### Calculated formation energy, volume per atom and minimum direct gap of crystals that contain sulfur

For 8 crystals that contain sulfur, the table gives the formation energy, volume per atom and minimum direct gap, as calculated with r2SCAN+D3(BJ) in the unnamed code.

<table>
<tr><th>crystal</th><th>structure</th><th>formation energy (eV/atom)</th><th>volume per atom (Å³)</th><th>minimum direct gap (eV)</th></tr>
<tr><td>Hg3AsSe3SI</td><td>P6_3mc</td><td>-0.294</td><td>28.3</td><td>1.64</td></tr>
<tr><td>Au2SO4</td><td>Fddd</td><td>-0.678</td><td>16.1</td><td>1.55</td></tr>
<tr><td>Sn3Se4S2</td><td>C2/m</td><td>-0.492</td><td>25.3</td><td>1.39</td></tr>
<tr><td>W2SeS3</td><td>P3m1</td><td>-0.896</td><td>18.6</td><td>1.15</td></tr>
<tr><td>LaBiS2O</td><td>P4/nmm</td><td>-2.030</td><td>22.7</td><td>1.12</td></tr>
<tr><td>Cd3TeS2</td><td>I-4m2</td><td>-0.711</td><td>27.9</td><td>1.03</td></tr>
<tr><td>In4Se3S3</td><td>P2/m</td><td>-0.728</td><td>24.3</td><td>0.76</td></tr>
<tr><td>Hf2TiSe4S2</td><td>C2/m</td><td>-1.569</td><td>23.2</td><td>0.47</td></tr>
</table>

Formation energy: maximum -0.294 eV/atom (Hg3AsSe3SI), minimum -2.030 eV/atom (LaBiS2O). Formation energy and minimum direct gap mostly rise together: a higher formation energy usually means a larger minimum direct gap. Cd3TeS2 and W2SeS3 go against this. Cd3TeS2 has the higher formation energy (-0.711 eV/atom against -0.896 eV/atom), yet its minimum direct gap is smaller: 1.03 eV against 1.15 eV.